## Computed mean nearest-neighbour distance and density of crystals that contain gold

Calculations with PBE in VASP 6.6.1 yield the mean nearest-neighbour distance and density for 14 crystals that contain gold. These values make up the table.

| crystal | structure | mean nearest-neighbour distance (Å) | density (g/cm³) |
|---|---|---|---|
| LiAu4 | R-3m | 2.786 | 15.41 |
| AuMo | CsCl type | 2.799 | 14.41 |
| Zn8Au5 | I-43m | 2.671 | 11.96 |
| Li2Cd4AuPt | R3m | 2.785 | 9.66 |
| Ce4Cu2AgAu | Pmmm | 2.965 | 9.30 |
| Ce4CdCu2Au | Pmmm | 2.962 | 9.16 |
| Zr6CuAu2 | C2/m | 2.939 | 8.92 |
| LiAu | NiAs type | 2.688 | 8.92 |
| Mg2ZnCdAgAu | P-6m2 | 2.768 | 7.79 |
| V2CuAuSe4 | P-6m2 | 2.420 | 7.26 |
| GaAuTeS | R3m | 2.432 | 6.60 |
| Na2AuAs | Cmcm | 2.769 | 5.69 |
| LiAuS2 | C2/c | 2.396 | 5.50 |
| Li7AgAuN3 | R3m | 2.052 | 4.64 |

- The mean nearest-neighbour distance and the density mostly rise together in this table.
- One exception is Zr6CuAu2. Its mean nearest-neighbour distance of 2.939 Å exceeds the 2.671 Å of Zn8Au5, but its density (8.92 g/cm³) is lower than that of Zn8Au5 (11.96 g/cm³).
- The mean nearest-neighbour distance hardly separates AuMo (2.799 Å) from Li2Cd4AuPt (2.785 Å). The density does, with 14.41 g/cm³ against 9.66 g/cm³.